# Minimum direct gap and mean nearest-neighbour distance across crystals that contain indium

Logged here are 10 crystals that contain indium with their minimum direct gap and mean nearest-neighbour distance, computed at the PBEsol level using VASP.

| crystal | minimum direct gap (eV) | mean nearest-neighbour distance (Å) |
|---|---|---|
| Al2InB5N8 (I-4m2) | 3.0 | 1.65 |
| LiInH2F2 (R3m) | 2.7 | 1.91 |
| Al2Ga3InN6 (Pm) | 1.4 | 1.92 |
| LaIn2SbO6 (R32) | 1.4 | 2.17 |
| Al2InP3 (Imm2) | 1.5 | 2.39 |
| Y3InN4 (R-3m) | 1.4 | 2.39 |
| LaIn2N3 (P-3m1) | 0.9 | 2.41 |
| Al3InAs4 (Pm) | 1.1 | 2.47 |
| AlGaIn2As4 (P-42m) | 0.2 | 2.51 |
| RbKInAgCl6 (F-43m) | 0.8 | 2.75 |

There is a general tendency in the table for a larger mean nearest-neighbour distance to go with a smaller minimum direct gap, although it does not hold for every pair. Compare Al2InP3 and Al2Ga3InN6. Although Al2InP3 has the larger mean nearest-neighbour distance (2.39 Å, with 1.92 Å for Al2Ga3InN6), its minimum direct gap is larger, at 1.5 eV against 1.4 eV. The largest mean nearest-neighbour distance in the table belongs to RbKInAgCl6 (2.75 Å), and the smallest to Al2InB5N8 (1.65 Å). Although the mean nearest-neighbour distance of LiInH2F2 (1.91 Å) is close to that of Al2Ga3InN6 (1.92 Å), the minimum direct gap is quite different, 2.7 eV for LiInH2F2 and 1.4 eV for Al2Ga3InN6.